Crystals that contain tellurium compared by density and volume per atom

Using the unnamed code with r2SCAN+D4+SOC, we calculated the density and volume per atom of 7 crystals that contain tellurium. Here are the numbers.

```
crystal    structure  density (g/cm³)  volume per atom (Å³)
BiAsTe3         C2/m            6.845                32.347
BiSbTeSe2         Cm            6.799                30.102
SbAsTe3         C2/m            6.200                31.040
Sb2TeSe2         R3m            6.028                29.149
AsPTe3          C2/m            5.917                27.431
Sr2MgTeO6      Fm-3m            5.697                12.333
Sr2MgTeO6     P4/mmm            5.573                12.608
```

Of all the crystals listed, BiAsTe3 has the highest density at 6.845 g/cm³, while Sr2MgTeO6 (P4/mmm) has the lowest at 5.573 g/cm³. The volume per atom and the density mostly move together here. A crystal with a larger volume per atom usually also has a higher density. For SbAsTe3 against BiSbTeSe2 it works the other way: the larger volume per atom belongs to SbAsTe3 (31.040 Å³ against 30.102 Å³), but the density of SbAsTe3 is lower (6.200 g/cm³ against 6.799 g/cm³). To get the density, divide the mean atomic mass (in u) by the volume per atom (in Å³) and multiply by 1.6605. That gives g/cm³.